We calculated the mean nearest-neighbour distance and Young's modulus of 11 crystals that contain aluminium with r2SCAN, using the unnamed plane-wave code, and the results are listed below.

| crystal | mean nearest-neighbour distance (Å) | Young's modulus (GPa) |
|---|---|---|
| Al3Ag (I4/mmm) | 2.859 | 81.0 |
| Al5Sb4As (I-4) | 2.575 | 86.8 |
| LiAlCo4Se8 (F-43m) | 2.380 | 106.4 |
| Al2GaInP4 (Pm) | 2.384 | 117.3 |
| AlCu2Pt (I-4m2) | 2.628 | 151.5 |
| LaSc2AlO6 (R3) | 2.015 | 189.4 |
| TiAl2Cu (P-6m2) | 2.638 | 191.8 |
| AlRh (R-3m) | 2.571 | 200.0 |
| NbAl2Ir (P4/mmm) | 2.766 | 206.4 |
| ZrAlC2 (R-3m) | 2.241 | 215.0 |
| AlW3 (Pm-3n) | 2.559 | 390.6 |

Al3Ag comes out on top in mean nearest-neighbour distance, at 2.859 Å, while LaSc2AlO6 sits at the bottom with 2.015 Å. Knowing the mean nearest-neighbour distance of one of these crystals tells you little about its Young's modulus. Al5Sb4As and AlW3 almost match in mean nearest-neighbour distance, at 2.575 Å and 2.559 Å, but differ clearly in Young's modulus, at 86.8 GPa and 390.6 GPa.

These results say nothing about whether each crystal can be made. A few of them exist only on paper.